Table of net spin moment per atom and degree of spin polarisation near the Fermi level for crystals that contain fluorine

For 10 crystals that contain fluorine, the net spin moment per atom and degree of spin polarisation near the Fermi level were calculated with PBE in FLEUR and are given in the table. The structures were not relaxed with the method used here but with PBEsol. Unlike the other columns, the mean atomic mass is not calculated but taken from the formula. Whether all of these crystals can be made is not shown by the calculations. Some exist only on paper.

```
crystal                    net moment per atom (μB)  degree of spin polarisation (%)  mean atomic mass (u)
KCoF3 (cubic perovskite)                      0.600                             99.9                  31.0
TiOF (R-3m)                                   0.333                             98.8                  27.6
BaMnPF (P4/nmm)                               0.331                             73.8                  60.6
KFeF3 (cubic perovskite)                      0.800                            100.0                  30.4
K2CoAgF6 (Fm-3m)                              0.287                             70.6                  35.9
CsTiF3 (cubic perovskite)                     0.400                            100.0                  47.6
CrNiF4 (Cmmm)                                 0.854                             50.0                  31.1
FeNiF4 (Cmmm)                                 1.000                            100.0                  31.8
BaMnSbF (P4/nmm)                              0.913                              0.3                  83.3
Rb2KVF6 (Fm-3m)                               0.200                            100.0                  37.5
```

The largest net spin moment per atom in the table belongs to FeNiF4, at 1.000 μB, and the smallest to Rb2KVF6, at 0.200 μB. The table shows no clear relation between the mean atomic mass and the net spin moment per atom.